This table covers 6 bromine-doped crystals that contain sulfur. It shows density of states near the Fermi level, distance to the site's neighbours and change in volume per atom. Each value is a PBE result from VASP.

```
crystal      crystal structure                                                                  defect  DOS within 0.4 eV of the Fermi level (states/eV per atom)  mean distance to neighbours (Å)  change in volume (%)
Mg2Cd4Se3S3              P-3m1                                              Br-doped, cell of 36 atoms                                                      0.055                            2.938                  2.17
Li2Mg3As2S              P4/mmm                                              Br-doped, cell of 32 atoms                                                      0.156                            2.833                  1.60
Pt3Bi2S2                 I2_13                                              Br-doped, cell of 28 atoms                                                      0.263                            2.561                  1.60
Hf2CS                     R-3m                                              Br-doped, cell of 28 atoms                                                      0.326                            2.801                  1.73
Hf2S                      Cmcm  Br-doped, −0.75% biaxial strain in the (11-20) plane, cell of 24 atoms                                                      0.475                            2.720                  0.46
NiPS                     P2_13                                              Br-doped, cell of 24 atoms                                                      0.501                            2.457                  2.50
```

At the top of the range is Br-doped NiPS, with the highest density of states near the Fermi level: 0.501 states/eV per atom. At the bottom is Br-doped Mg2Cd4Se3S3, with 0.055 states/eV per atom. As a rule, a larger distance to the site's neighbours goes with a lower density of states near the Fermi level. Some crystals may not follow it. Take Br-doped Hf2CS and Br-doped Pt3Bi2S2. Br-doped Hf2CS has the larger distance to the site's neighbours, 2.801 Å against 2.561 Å. But its density of states near the Fermi level is higher, 0.326 states/eV per atom against 0.263 states/eV per atom.